## A table of elastic constant C44 and elastic constant C13 for crystals that contain calcium

Take 10 crystals that contain calcium. Their elastic constant C44 and elastic constant C13 were worked out with SevenNet-l3i5 in SevenNet 0.13.0, and that is what the table shows.

| crystal | structure | C44 (GPa) | C13 (GPa) |
|---|---|---|---|
| SrCaCu2Se4 | P4/mmm | 14 | 29 |
| CaRuSeO2 | P4/mmm | 9 | 30 |
| Ca2ZnCdSe4 | P4/mmm | 22 | 33 |
| Ca2SiCO6 | R32 | 28 | 41 |
| CaCN2 | R-3m | 12 | 51 |
| Ca2ZrHfO6 | P4/mmm | 62 | 73 |
| SrCaSn2O6 | P4/mmm | 69 | 76 |
| BaCaFe2O6 | P4/mmm | 57 | 82 |
| CaSc2ZrO6 | R3 | 65 | 91 |
| CaSc2TiO6 | R3 | 62 | 93 |

If you run down the column, SrCaSn2O6 has the highest elastic constant C44 at 69 GPa, and CaRuSeO2 has the lowest at 9 GPa. There is a tendency here: where the elastic constant C13 is higher, the elastic constant C44 is usually higher too. Compare CaSc2TiO6 with SrCaSn2O6. The elastic constant C13 is higher for CaSc2TiO6 (93 GPa against 76 GPa), but the elastic constant C44 of CaSc2TiO6 is lower (62 GPa against 69 GPa). If you split the table, the 3 crystals that contain selenium come to a mean elastic constant C44 of 15 GPa, and the rest to 51 GPa.